For 10 crystals of two elements, volume per atom and density were computed at the MACE-MPA-0 level with MACE 0.3.16, as listed below. Mean atomic mass needs no calculation. The formula fixes it.

\begin{tabular}{lrrr}
\hline
crystal & volume per atom (Å³) & density (g/cm³) & mean atomic mass (u) \\
\hline
ZrOs2 (P6\_3/mmc) & 17.01 & 15.3 & 157.23 \\
Co3W (Pmmm) & 11.91 & 12.6 & 90.16 \\
CoRh (P4/nmm) & 12.80 & 10.5 & 80.92 \\
MgTa (CsCl type) & 18.53 & 9.2 & 102.63 \\
La7Ir3 (P6\_3mc) & 30.13 & 8.5 & 154.90 \\
Fe3Si (Pm-3n) & 11.33 & 7.2 & 48.91 \\
TiIn (CsCl type) & 19.46 & 6.9 & 81.34 \\
BaPb (Cmcm) & 42.59 & 6.7 & 172.26 \\
SiSn (I-4m2) & 21.70 & 5.6 & 73.40 \\
CsBr (CsCl type) & 42.21 & 4.2 & 106.41 \\
\hline
\end{tabular}

Of all entries, BaPb reaches the largest volume per atom (42.59 Å³), while Fe3Si has the smallest (11.33 Å³). Crystals with a higher density mostly have a smaller volume per atom. Compare ZrOs2 with Fe3Si: density 15.3 g/cm³ and 7.2 g/cm³, volume per atom 17.01 Å³ and 11.33 Å³. Here the higher density comes with the larger volume per atom. The higher density of ZrOs2 comes from the mass of its atoms alone. Its mean atomic mass is 157.23 u, compared with 48.91 u for Fe3Si, and this more than makes up for its larger volume per atom.